We look at 6 films that contain titanium in this table. The columns hold the net spin moment per atom, surface energy and work function. Every value was calculated with the unnamed code using PBE.

```
crystal         crystal structure    film  net moment per atom (μB)  surface energy (J/m²)  work function (eV)
TiWCN(11-20)                 P3m1   4.4 Å                       0.0                    3.0               4.035
TiNbO4(100)               P-42_1m   4.8 Å                       0.1                    0.8               4.352
Zr2Ti2VN5(010)               Immm   8.8 Å                       0.2                    1.2               2.694
TiVO4(010)                 Pmn2_1  11.1 Å                       0.2                    0.4               4.905
TiFeB2(100)                Pmn2_1   9.1 Å                       0.2                    3.0               4.136
TiV3O8(010)                  Immm   9.7 Å                       0.2                    0.4               5.604
```

In this table, 3 crystals contain oxygen. Their mean surface energy is 0.5 J/m². The remaining crystals average 2.4 J/m². A rough rule holds in this set. A higher surface energy tends to come with a smaller work function. Treat it as a tendency only. The trend does not hold for every pair. Compare TiFeB2(100) with Zr2Ti2VN5(010). The surface energy of TiFeB2(100) is 3.0 J/m², that of Zr2Ti2VN5(010) is 1.2 J/m². But the work function of TiFeB2(100) is larger, at 4.136 eV against 2.694 eV.